For 11 crystals of space group I4/mmm I ran PW91 calculations in FLEUR. The table gives the resulting minimum direct gaps. All structures had been relaxed with PBEsol first. The mean atomic mass is not computed. I derived it from the formula.

| crystal | minimum direct gap (eV) | mean atomic mass (u) |
|---|---|---|
| Pb3Te2S | 0.2 | 151 |
| Ba3TeO2 | 1.5 | 95 |
| Ba3SeO2 | 1.8 | 87 |
| Ba3SO2 | 1.9 | 79 |
| ZrHf2O6 | 3.7 | 60 |
| Sc3In2N5 | 0.4 | 43 |
| Na3In2F5 | 2.0 | 39 |
| Sc2GaN3 | 0.5 | 34 |
| Mg2ZnO3 | 3.4 | 27 |
| Na3Li2F5 | 6.6 | 18 |
| NaLi4F5 | 8.0 | 15 |

The minimum direct gap ranges from 0.2 eV for Pb3Te2S to 8.0 eV for NaLi4F5. A larger minimum direct gap tends to go with a lower mean atomic mass, though not in every case. Compare Ba3SeO2 and Sc3In2N5. The minimum direct gap of Ba3SeO2 is larger (1.8 eV against 0.4 eV), but its mean atomic mass, 87 u, is higher than that of Sc3In2N5, 43 u. I also find Ba3SO2 and Sc2GaN3 out of line. With 1.9 eV for Ba3SO2 and 0.5 eV for Sc2GaN3, Ba3SO2 has the larger minimum direct gap. Its mean atomic mass, 79 u, is still higher than that of Sc2GaN3, 34 u. Averaged over the 3 crystals that contain sodium, the minimum direct gap is 5.5 eV. For the others it is 1.7 eV.